**Crystals that contain zirconium compared by density and mean nearest-neighbour distance**

For 7 crystals that contain zirconium, the density and mean nearest-neighbour distance given here were calculated with WC, using SIESTA. Unlike the other columns, the mean atomic mass is obtained from the formula alone and not from the calculations.

<table>
<tr><th>crystal</th><th>structure</th><th>mean atomic mass (u)</th><th>density (g/cm³)</th><th>mean nearest-neighbour distance (Å)</th></tr>
<tr><td>ZrHfTi2O8</td><td>Pm</td><td>41</td><td>3.81</td><td>1.89</td></tr>
<tr><td>ZrMoP2</td><td>Imm2</td><td>62</td><td>6.41</td><td>2.50</td></tr>
<tr><td>Zr5C2N3</td><td>P-6m2</td><td>52</td><td>6.85</td><td>2.32</td></tr>
<tr><td>ZrRuSiN</td><td>R3m</td><td>59</td><td>6.89</td><td>2.23</td></tr>
<tr><td>Zr5Hf3Si8</td><td>Pm</td><td>76</td><td>7.34</td><td>2.59</td></tr>
<tr><td>ZrHfCd2O6</td><td>R3</td><td>59</td><td>7.47</td><td>2.11</td></tr>
<tr><td>ZrHfC2</td><td>C2/m</td><td>73</td><td>9.70</td><td>2.32</td></tr>
</table>

The largest mean nearest-neighbour distance in the table belongs to Zr5Hf3Si8 (2.59 Å), the smallest to ZrHfTi2O8 (1.89 Å). A tendency can be seen for the mean nearest-neighbour distance to be larger in those crystals whose mean atomic mass is higher. One departure from this pattern concerns ZrRuSiN and Zr5C2N3. The mean atomic mass of ZrRuSiN is higher (59 u against 52 u), while its mean nearest-neighbour distance is smaller (2.23 Å against 2.32 Å).

Whether each of these crystals can actually be synthesized is not shown by such calculations. Some are known only as hypothetical structures.